**Table of maximum gap near the Fermi level and maximum atomic spin moment for point defects in crystals that contain rubidium**

Calculations with PBE in GPAW 26.7.0 gave the maximum gap near the Fermi level and maximum atomic spin moment of 12 point defects in crystals that contain rubidium, which are collected in this table.

| crystal | crystal structure | defect | max. gap near the Fermi level (eV) | max. spin moment of an atom (μB) |
|---|---|---|---|---|
| RbKH2 | R-3m | H interstitial, cell of 29 atoms | 2.3 | 0.03 |
| Rb2CaMgF6 | Fm-3m | F vacancy, cell of 29 atoms | 5.0 | 0.04 |
| Rb3NbO8 | I-42m | Rb vacancy (8-fold site), cell of 23 atoms | 2.6 | 0.07 |
| Rb2S | antifluorite | Rb vacancy, cell of 23 atoms | 2.1 | 0.08 |
| RbLuSe2 | R-3m | As-doped, cell of 28 atoms | 1.6 | 0.19 |
| Rb2CaSnCl6 | R3 | Cl vacancy (site 1 of 2), cell of 29 atoms | 2.3 | 0.22 |
| RbNaHI | P4mm | 25% Te | 3.0 | 0.29 |
| Rb2SnBr6 | Fm-3m | 4.17% Te | 0.4 | 0.34 |
| Rb2TiCl6 | Fm-3m | W-doped, cell of 36 atoms | 2.0 | 1.30 |
| RbNiCl3 | P6_3/mmc | Ni interstitial, cell of 31 atoms | 0.3 | 1.47 |
| RbVCl3 | P6_3/mmc | 5.56% S | 0.3 | 2.45 |
| Rb3Mn2Cl7 | I4/mmm | Rb vacancy (12-fold site), cell of 23 atoms | 1.0 | 4.21 |

The calculated maximum atomic spin moment was largest for the Rb vacancy in Rb3Mn2Cl7 (4.21 μB) and smallest for the H interstitial in RbKH2 (0.03 μB). Crystals with a larger maximum gap near the Fermi level mostly had a smaller maximum atomic spin moment. The tendency did not hold for RbNaHI with 25% Te and the Rb vacancy in Rb2S. RbNaHI with 25% Te had a maximum gap near the Fermi level of 3.0 eV and a maximum atomic spin moment of 0.29 μB, while the Rb vacancy in Rb2S had 2.1 eV and 0.08 μB, so the larger maximum gap near the Fermi level came with the larger maximum atomic spin moment. Another exception concerned the Rb vacancy in Rb3Mn2Cl7 and the Ni interstitial in RbNiCl3. Although the Rb vacancy in Rb3Mn2Cl7 had the larger maximum gap near the Fermi level, at 1.0 eV against 0.3 eV, its maximum atomic spin moment was larger, at 4.21 μB against 1.47 μB for the Ni interstitial in RbNiCl3. A mean maximum atomic spin moment of 1.93 μB was found for the 5 crystals that contain chlorine, compared with 0.15 μB for the remaining ones.